### Computed minimum direct gap and effective electron mass for crystals of space group C2

Calculations with SCAN in VASP yield the minimum direct gap and effective electron mass of the 7 crystals of space group C2 in the table. Structural relaxation had been carried out separately, with r2SCAN.

```
crystal        minimum direct gap (eV)  electron mass (mₑ)
HfWO5                            2.749               2.255
AlGaCu2Se2S2                     1.268               0.168
In7As2P5                         0.615               0.044
Li2TaNbO6                        4.166               1.784
MgZn2CdSi2O8                     3.199               0.361
AlGaCu2Te2Se2                    0.723               0.100
Zn2Ge2AsP3                       1.427               0.225
```

The minimum direct gap and the effective electron mass tend to increase together across the table. An exception is Li2TaNbO6: its minimum direct gap is larger than that of HfWO5 (4.166 eV against 2.749 eV), yet its effective electron mass is smaller (1.784 mₑ against 2.255 mₑ). A mean minimum direct gap of 3.371 eV holds for the 3 crystals that contain oxygen, and one of 1.008 eV for the others.